For 7 crystals that contain sulfur I calculated the formation energy and effective hole mass with PBE+D3(BJ) in GPAW. The results are in the table that follows. Unlike the calculated columns, the mean atomic mass needs nothing beyond the formula.

| crystal | mean atomic mass (u) | formation energy (eV/atom) | hole mass (mₑ) |
|---|---|---|---|
| In4Se3S (Pmn2_1) | 91.03 | -0.5125 | 0.2 |
| Ga3In9TeSe6S5 (P31m) | 83.51 | -0.5182 | 0.2 |
| Ga4Se3S (P-6m2) | 68.48 | -0.6004 | 0.3 |
| GaIn3S4 (P3m1) | 67.80 | -0.6213 | 0.3 |
| ZrS2 (P6_3mc) | 51.78 | -1.6844 | 0.7 |
| ZrPtS4 (C2/m) | 69.09 | -0.9666 | 0.9 |
| Hg3SeS2 (C2) | 124.14 | -0.2364 | 1.3 |

I see no clear relation between formation energy and effective hole mass in this table. The 3 crystals that contain indium have a mean effective hole mass of 0.2 mₑ. For the others the mean is 0.8 mₑ.